For this exercise we calculated the c-axis lattice thermal conductivity at 300 K, elastic constant C11, maximum zone-centre phonon frequency without LO shift and Debye temperature of 9 crystals of space group I-42d with PET-OMAD-S, using UPET, and collected the results in the table.

```
crystal	c-axis lattice thermal conductivity at 300 K (W/(m K))	C11 (GPa)	max. phonon at Γ, no LO shift (cm⁻¹)	elastic Debye temperature (K)
In2BiAs	3.07	57.1	206.2	172.9
GaAgTe2	2.00	61.9	198.8	183.0
InCuSe2	5.77	74.3	207.9	215.3
SiSe2	3.90	40.3	440.8	215.3
CdGeAs2	5.69	84.1	256.0	247.0
GeO2	11.32	59.4	889.6	307.1
MgCdO2	13.30	134.2	537.9	344.3
ZnBeS2	20.30	127.4	566.6	476.1
NaPN2	12.32	300.5	1079.7	785.5
```

The maximum zone-centre phonon frequency without LO shift ranges from 198.8 cm⁻¹ for GaAgTe2 to 1079.7 cm⁻¹ for NaPN2. Compare the Debye temperature with the maximum zone-centre phonon frequency without LO shift: where one is higher, the other is usually higher too. The tendency does not hold for GaAgTe2 and In2BiAs. The Debye temperature of GaAgTe2 is higher, 183.0 K against 172.9 K, but its maximum zone-centre phonon frequency without LO shift, 198.8 cm⁻¹, is lower than that of In2BiAs, 206.2 cm⁻¹.